Here we consider 11 crystals that contain carbon and report their densities of states near the Fermi level, which were calculated at the optB88-vdW level with VASP. The crystal structures entering these calculations had been relaxed with PBE in a prior step. The mean atomic mass is not a result of the calculations but follows directly from the chemical formula.

```
crystal,DOS within 0.2 eV of the Fermi level (states/eV per atom),mean atomic mass (u)
Mn6AlGaC2 (Fm-3m),0.76,45.04
Sc3PbC (Pm-3m),0.53,70.82
Ta2W2CN3 (P3m1),0.25,97.95
Ta2Nb2CN3 (P3m1),0.27,75.22
Ta2Ru2CN3 (P3m1),0.63,77.26
TiTaAlC (R3m),0.33,66.95
NbSiC2 (P6_3mc),0.42,36.25
Ge3C2 (Cm),0.24,48.38
GeSn2C (R3m),0.19,80.52
Ge3C (P6_3mc),0.18,57.48
Ta2V2CN3 (P3m1),0.41,64.73
```

The mean atomic mass does not follow the density of states near the Fermi level in any recognizable way across these crystals. The density of states near the Fermi level ranges from 0.18 states/eV per atom for Ge3C to 0.76 states/eV per atom for Mn6AlGaC2. The mean density of states near the Fermi level is 0.20 states/eV per atom among the 3 crystals that contain germanium and 0.45 states/eV per atom among the remaining ones.